The following data cover 13 point defects in crystals that contain iron. For each crystal they give the maximum shift of a host atom and outward shift of the neighbours, calculated with PBEsol in the unnamed plane-wave code.

| crystal | crystal structure | defect | max. shift of a host atom (Å) | mean outward shift of neighbours (Å) |
|---|---|---|---|---|
| FeCoB2 | Pmn2_1 | Co-on-Fe antisite, cell of 32 atoms | 0.03 | −0.011 |
| GaFe3Co4 | P4/mmm | Fe vacancy (site 3 of 3), cell of 31 atoms | 0.04 | −0.006 |
| Mn2FeCuO6 | R3 | Fe-on-Cu antisite, cell of 40 atoms | 0.07 | −0.066 |
| Fe6PdPt | P4/mmm | Pd vacancy, cell of 31 atoms | 0.07 | −0.068 |
| Al5Fe3 | P4/mmm | Fe vacancy (site 1 of 2), cell of 31 atoms | 0.08 | −0.064 |
| KFeF3 | I4/mcm | K vacancy, cell of 29 atoms | 0.12 | 0.052 |
| FeSb2 | I4/mcm | Fe-on-Sb antisite, cell of 24 atoms | 0.22 | −0.065 |
| FeAs2 | Pnnm | As-on-Fe antisite, cell of 24 atoms | 0.23 | 0.195 |
| FeSbO4 | Cmmm | Sb vacancy, cell of 23 atoms | 0.25 | 0.210 |
| Fe2TeSO8F2 | C2 | O vacancy (site 3 of 4), cell of 27 atoms | 0.29 | −0.021 |
| GaFe6Bi | P-6m2 | Fe vacancy (site 2 of 2), cell of 23 atoms | 0.30 | −0.010 |
| MnAlFeAu | F-43m | Au vacancy, cell of 31 atoms | 0.42 | −0.257 |
| Rb4FeAgF8 | C2/m | Ag-on-Rb antisite (site 1 of 2), cell of 28 atoms | 0.56 | 0.020 |

At 0.210 Å, the outward shift of the neighbours of the Sb vacancy in FeSbO4 is the largest in the set. At −0.257 Å, that of the Au vacancy in MnAlFeAu is the smallest. Within this table, the outward shift of the neighbours and the maximum shift of a host atom show no evident correlation.